### Table of mean nearest-neighbour distance and band gap for films with (001) faces that contain oxygen

The following table holds the mean nearest-neighbour distance and band gap of 7 films with (001) faces that contain oxygen. Each value was obtained from a PBEsol calculation in VASP.

```
crystal,crystal structure,film,mean nearest-neighbour distance (Å),band gap (eV)
Ir2SiO6(001),–,"10 Å, Si at the surface",1.7928,0.000
KBrO4(001),I4_1/a,9.8 Å,1.8341,3.284
RuO2(001),rutile,6.2 Å,1.8546,0.000
ZnSb2O6(001),P4_2/mnm,9.3 Å,1.9485,0.832
Fe2CoO3(001),–,"13 Å, Fe at the surface",2.0705,0.000
Mg2CdO3(001),–,"7 Å, Mg at the surface",2.1486,1.267
Sr2Cd3O5(001),–,"12 Å, Sr at the surface",2.3487,0.544
```

No clear trend links the mean nearest-neighbour distance to the band gap here.